**Calculated effective hole mass and formation energy of crystals of three elements**

For this entry we calculated the effective hole mass and formation energy of 10 crystals of three elements, using AM05 as implemented in SIESTA.

```
crystal	structure	hole mass (mₑ)	formation energy (eV/atom)
NaCu2Br3	Cmcm	2.409	-0.6654
GaInN2	P3m1	0.146	-0.2754
YGaN2	P-4m2	1.380	-0.9675
GaBN2	P3m1	0.700	-0.6948
Cd2SeS	P-4m2	0.245	-0.6035
ZrSiO4	Cmmm	1.651	-2.9547
ZnCdSe2	R3m	0.204	-0.5566
AgBiO2	C2/m	1.431	-0.6895
Cs4IBr3	Im-3m	0.985	-1.9977
Zn2CdS3	P3m1	0.409	-0.6201
```

The formation energy and the effective hole mass mostly move in opposite directions here, with a few crystals out of step. For NaCu2Br3 and Cs4IBr3 the rule breaks down. The formation energy is -0.6654 eV/atom for NaCu2Br3 and -1.9977 eV/atom for Cs4IBr3, while the effective hole mass is 2.409 mₑ for NaCu2Br3 and 0.985 mₑ for Cs4IBr3, so the effective hole mass of NaCu2Br3 is larger. The formation energy ranges from -2.9547 eV/atom for ZrSiO4 up to -0.2754 eV/atom for GaInN2.